Calculations with r2SCAN in VASP 6.6.1 give the density, mean nearest-neighbour distance and formation energy shown here. The set holds 14 crystals of four elements. The mean atomic mass is not a calculated result. It follows from the formula.

```
crystal     structure  mean atomic mass (u)  density (g/cm³)  mean nearest-neighbour distance (Å)  formation energy (eV/atom)
InPtRuSb           Cm                 133.2             11.5                                2.690                     -0.2562
Zr3Hf3AlPb        R-3                 130.4             10.0                                2.835                     -0.1792
Ta4V6GaSi       P-3m1                  93.9             10.6                                2.583                     -0.2850
Zn3Pb3TeS5       P3m1                  92.1              5.5                                2.500                     -0.5705
Al2GaB3Sb6       P3m1                  73.9              5.2                                2.411                      0.2403
AlIn2As2N       I-4m2                  70.1              5.3                                2.345                     -0.2435
Ga5SbAs2P2        R3m                  68.2              4.9                                2.419                     -0.3874
Zn2CdSeS2        P3m1                  64.4              4.8                                2.402                     -0.8323
ZrTaVSi6           P2                  54.6              6.2                                2.540                     -0.4258
Ba2TiSnO6        P4mm                  53.7              6.5                                2.147                     -2.9572
BaY2FeO6          R-3                  46.7              5.2                                2.088                     -2.7967
Zr2SiSnO8       I-4m2                  38.1              5.2                                1.840                     -2.9896
AlCuNF           P3m1                  30.9              4.4                                1.839                     -1.5091
KNaHCl          I-4m2                  24.6              1.7                                2.696                     -1.1380
```

There is a tendency here. Crystals with a higher density mostly show a higher mean atomic mass too. Not every crystal fits. Ba2TiSnO6 has a higher density than Al2GaB3Sb6 (6.5 g/cm³ against 5.2 g/cm³), but a lower mean atomic mass (53.7 u against 73.9 u). Although its atoms are heavier, Al2GaB3Sb6 is less dense than Ba2TiSnO6. The reason lies in the volumes. Each atom in Al2GaB3Sb6 takes up 23.55 Å³, each in Ba2TiSnO6 only 13.67 Å³. Dividing mean atomic mass by volume per atom gives the density.

A caution: some of these crystals exist only on paper. Calculations of this kind do not show which ones can be made.